Each of the 19 point defects in crystals that contain aluminium in the table has its distance to the site's neighbours and change in volume per atom listed, as calculated with MACE-MPA-0 in MACE 0.3.16.

| crystal | crystal structure | defect | mean distance to neighbours (Å) | change in volume (%) |
|---|---|---|---|---|
| Al3Ag | P4/mmm | 4.17% Si, −1% biaxial strain in the (001) plane | 2.855 | -0.136 |
| Al5Mo | P6_322 | W-doped, cell of 36 atoms | 2.780 | -0.054 |
| AlPt3 | P4/mbm | Ni-doped, cell of 32 atoms | 2.708 | -1.004 |
| LaAlSi | I4_1md | Pb-doped, cell of 30 atoms | 2.662 | 2.172 |
| Al3Ga3AsP5 | P1 | Pb-doped, cell of 36 atoms | 2.655 | 2.042 |
| Al5Ni3 | C2/m | 16.7% Fe | 2.654 | 0.380 |
| AlSiP3 | Pnma | Sb-doped, cell of 40 atoms | 2.575 | 1.589 |
| Al2Pt | antifluorite | Pd-doped, cell of 24 atoms | 2.574 | -0.083 |
| NbAlCo2 | Heusler | Ge-doped, cell of 32 atoms | 2.567 | -0.059 |
| AlGa3P4 | P-43m | Sn-doped, cell of 32 atoms | 2.545 | 1.351 |
| YSc2AlN4 | P2/m | Sr-doped, cell of 32 atoms | 2.430 | 4.011 |
| AlTlAsP | R3m | Ti-doped, cell of 32 atoms | 2.422 | -1.106 |
| AlGa4InN6 | P3m1 | P-doped, cell of 48 atoms | 2.216 | 2.712 |
| AlBiO3 | R3c | 12.5% Hf | 2.180 | -1.463 |
| Al3InC3 | P-6m2 | 8.33% N | 2.066 | -0.940 |
| InAlN2 | P3m1 | 25% C | 2.031 | 4.199 |
| ZnAlInSe4 | I-4 | N-doped, cell of 35 atoms | 1.966 | -2.131 |
| La2YAlO6 | R-3 | 8.33% N | 1.958 | 1.175 |
| AlInCdO4 | R3m | N-doped, cell of 28 atoms | 1.906 | 0.430 |

Sorting the crystals by distance to the site's neighbours leaves the changes in volume per atom without a clear trend. The distance to the site's neighbours hardly differs between Sr-doped YSc2AlN4 and Ti-doped AlTlAsP, at 2.430 Å and 2.422 Å, while the change in volume per atom is 4.011 % for Sr-doped YSc2AlN4 and -1.106 % for Ti-doped AlTlAsP.